## Change in volume per atom, substitution energy and distance to the site's neighbours of point defects in crystals that contain oxygen

Calculations with PBEsol in VASP 6.6.1 were performed for 10 point defects in crystals that contain oxygen, and the resulting change in volume per atom, substitution energy and distance to the site's neighbours are collected in the table below.

```
crystal     crystal structure                                                                defect  change in volume (%)  substitution energy (eV)  mean distance to neighbours (Å)
SnO2                   rutile      F-doped, +2% biaxial strain in the (001) plane, cell of 24 atoms                   1.7                     −0.16                             2.24
W3MoO12                  Pmm2                                            Ta-doped, cell of 32 atoms                   0.9                     −0.59                             1.94
CdO                 rock salt                                             Y-doped, cell of 32 atoms                   1.2                     −5.90                             2.29
WMoO6                    Cmcm                                            Ta-doped, cell of 32 atoms                   0.7                     −0.55                             1.94
MgMnO2                   C2/m                                            Cr-doped, cell of 32 atoms                  −0.5                      0.37                             2.15
CoRh2O4                spinel                                            Ga-doped, cell of 28 atoms                   0.5                     −1.42                             1.91
SrTiO3                 P4/mmm  Ta-doped, −0.75% biaxial strain in the (001) plane, cell of 40 atoms                   0.7                      0.68                             1.96
ZrHfO4                  P-4m2                                             Y-doped, cell of 24 atoms                   2.5                      2.24                             2.28
K3Nb3B2O12               P31m                                            Cs-doped, cell of 40 atoms                   0.7                      0.32                             3.13
CaH2CClO3                C2/m                                            Mg-doped, cell of 32 atoms                  −3.3                      2.01                             2.32
```

Within this table, the substitution energy gives no clear indication of the change in volume per atom. The defects are neutral, and their energies refer to atoms exchanged with the pure elements.